**Crystals that contain aluminium: bulk moduli**

For 10 crystals that contain aluminium, the table gives the bulk moduli. These are calculated values, obtained with PBE+D4 in the unnamed plane-wave code. Note the difference in origin: the mean atomic mass follows from the formula, while the other values were calculated.

```
crystal         structure  bulk modulus (GPa)  mean atomic mass (u)
AuAl2            fluorite                 115                  83.6
PtAl2            fluorite                 140                  83.0
RuAl            CsCl type                 217                  64.0
CoAl            CsCl type                 194                  43.0
LaAlO3   cubic perovskite                 200                  42.8
FeAl            CsCl type                 193                  41.4
Al2Cu              I4/mcm                 111                  39.2
AlCl3                C2/m                  16                  33.3
TiAl3              I4/mmm                 113                  32.2
ZnAl2O4            spinel                 197                  26.2
```

The bulk modulus is highest for RuAl, at 217 GPa, and lowest for AlCl3, at 16 GPa. The mean atomic mass and the bulk modulus do not appear to be related in any clear way here.